### Formation energy, mean nearest-neighbour distance, density and band gap for crystals that contain caesium

Here are formation energy, mean nearest-neighbour distance, density and band gap for 9 crystals that contain caesium. The calculations used LDA and were carried out in SIESTA 5.4.2. With LDA, calculated band gaps typically fall short of measured ones. The densities here are likely slightly high. LDA usually underestimates volumes by a small amount.

| crystal | structure | formation energy (eV/atom) | mean nearest-neighbour distance (Å) | density (g/cm³) | band gap (eV) |
|---|---|---|---|---|---|
| CsZn4Bi2As | P4/mmm | -0.02 | 2.80 | 7.29 | 0.000 |
| CsRbW4O12 | F-43m | -2.65 | 2.06 | 7.12 | 0.000 |
| Cs3AuGe4 | Pmmn | -0.37 | 2.91 | 5.53 | 0.875 |
| Cs5RbAu2Ge8 | Pm | -0.36 | 2.90 | 5.46 | 0.872 |
| Cs2ZrI5Br | I4mm | -1.99 | 3.00 | 5.32 | 1.348 |
| CsRb5Au2Ge8 | Pmm2 | -0.32 | 2.86 | 5.15 | 0.808 |
| Cs2Ge2Br3Cl3 | Cm | -1.63 | 2.80 | 4.25 | 0.174 |
| Cs2CuCl4 | I4/mmm | -1.69 | 2.66 | 4.10 | 0.000 |
| Cs2FeCl4 | I4/mmm | -1.77 | 2.70 | 3.98 | 0.000 |

A larger mean nearest-neighbour distance tends to go with a larger band gap. For the 3 crystals that contain gold, the band gap averages 0.852 eV. For all others it averages 0.254 eV.